The 11 crystals that contain oxygen in the table below are compared by their transverse speed of sound and bulk modulus. Every entry is a calculated value, obtained with PET-OMat-S as implemented in UPET.

```
crystal     structure  transverse speed of sound (km/s)  bulk modulus (GPa)
Co2WMoO8           P2                               3.0              142.39
KBaTi2O6        Fm-3m                               4.4              148.21
ZrO2           P2_1/c                               3.8              191.37
TiTa3O8          P2/m                               3.5              220.75
MnZn2Cd3O6         Cm                               2.1              103.60
TiFe2PbO6          R3                               2.9              144.59
VGeO4            Cmmm                               4.8              213.15
TiWO4            Imm2                               2.4              113.59
Sr2TaGaO6       Fm-3m                               3.6              161.10
SnO2             Pa-3                               3.7              187.89
LaAl2FeO6       Fm-3m                               4.0              173.39
```

Broadly speaking, bulk modulus and transverse speed of sound increase together in this table. One departure from the rule concerns TiTa3O8 and KBaTi2O6. Although TiTa3O8 has the higher bulk modulus (220.75 GPa, compared with 148.21 GPa), its transverse speed of sound of 3.5 km/s is lower than the 4.4 km/s of KBaTi2O6. The highest bulk modulus in the table belongs to TiTa3O8 (220.75 GPa), the lowest to MnZn2Cd3O6 (103.60 GPa).